The table lists the band gap, electron affinity and ionisation energy of 9 films that contain oxygen, calculated with HSE06 in VASP 6.6.1. All calculations use structures previously relaxed with PBEsol.

| crystal | crystal structure | film | band gap (eV) | electron affinity (eV) | ionisation energy (eV) |
|---|---|---|---|---|---|
| KScO2(11-20) | R-3m | 6.4 Å | 3.9 | 1.05 | 4.943 |
| SrCeO3(11-20) | P3m1 | 3.8 Å | 3.8 | 1.52 | 5.340 |
| Cu2O(111) | Pn-3m | 9.8 Å | 1.9 | 3.75 | 5.677 |
| TeO2(101) | P4_12_12 | 8.1 Å | 3.4 | 3.34 | 6.777 |
| SnO2(100) | – | 11 Å, O at the surface | 2.1 | 6.16 | 8.274 |
| TiO2(110) | C2/m | 10.7 Å | 4.3 | 3.98 | 8.320 |
| ZrGeO4(001) | I4_1/a | 5.3 Å | 5.4 | 3.19 | 8.584 |
| ZrTiO4(100) | Pmn2_1 | 3.9 Å | 5.9 | 2.77 | 8.666 |
| GeO2(100) | P4_32_12 | 7.5 Å | 4.5 | 4.48 | 8.956 |

The table shows a broad positive relation between band gap and ionisation energy: a larger band gap usually accompanies a higher ionisation energy. Counter to this, KScO2(11-20) combines a larger band gap than SnO2(100) (3.9 eV against 2.1 eV) with a lower ionisation energy (4.943 eV against 8.274 eV). ZrTiO4(100) has the largest band gap in the table, 5.9 eV. The smallest is that of Cu2O(111), 1.9 eV.